The table below lists the mean nearest-neighbour distance and formation energy of 12 crystals of two elements. I calculated all values with revTPSS in VASP.

\begin{tabular}{lrr}
\hline
crystal & mean nearest-neighbour distance (Å) & formation energy (eV/atom) \\
\hline
La2Sb (I4/mmm) & 3.30 & -0.969 \\
SnS (rock salt) & 2.90 & -0.465 \\
PtBi (NiAs type) & 2.80 & -0.232 \\
TaMo (CsCl type) & 2.78 & -0.187 \\
GeSn (C2/m) & 2.74 & 0.012 \\
CoPt (R-3m) & 2.62 & 0.029 \\
CoPd (R-3m) & 2.61 & 0.161 \\
Al4Pt (Ccce) & 2.53 & -0.311 \\
PaN (NiAs type) & 2.48 & -1.205 \\
PaN (rock salt) & 2.46 & -1.728 \\
FeNi (CsCl type) & 2.43 & 0.090 \\
FeB (I4\_1/amd) & 1.95 & -0.433 \\
\hline
\end{tabular}

Sorting the table by mean nearest-neighbour distance does not bring the formation energy values into any recognizable order. The mean nearest-neighbour distance of PaN (rock salt) (2.46 Å) is close to that of FeNi (2.43 Å). Their formation energies, -1.728 eV/atom and 0.090 eV/atom, differ clearly. The highest formation energy in the table belongs to CoPd (0.161 eV/atom), the lowest to PaN (rock salt) (-1.728 eV/atom).